The values in the table are not measured but calculated: substitution energy and gap between filled and empty levels for 10 tellurium-doped crystals, obtained with PBEsol in the unnamed plane-wave code.

```
crystal     crystal structure                      defect  substitution energy (eV)  gap between filled and empty levels (eV)
CaF2                 fluorite  Te-doped, cell of 24 atoms                      9.67                                      1.01
In2Si2O7                 C2/m  Te-doped, cell of 55 atoms                      4.05                                      0.00
GaCuSe2                 I-42d  Te-doped, cell of 32 atoms                      2.85                                      0.00
SnO2                     Pa-3  Te-doped, cell of 24 atoms                      2.55                                      1.56
InCuSe2                 I-42d  Te-doped, cell of 32 atoms                      2.45                                      0.00
Cu2ZnSnSe4                I-4  Te-doped, cell of 32 atoms                      2.02                                      0.00
SnS2                    Fd-3m  Te-doped, cell of 48 atoms                      0.78                                      0.73
CdHg2Se2S              Cmc2_1  Te-doped, cell of 36 atoms                      0.46                                      0.00
K3NaSe2O8               P-3m1  Te-doped, cell of 42 atoms                      0.42                                      3.28
ZnGeSb2                 I-42d  Te-doped, cell of 32 atoms                      0.12                                      0.00
```

In this table, the substitution energy and the gap between filled and empty levels show no clear relation. The substitution energy ranges from 0.12 eV for Te-doped ZnGeSb2 up to 9.67 eV for Te-doped CaF2.

The defects are neutral, and their energies are for atoms exchanged with the pure elements.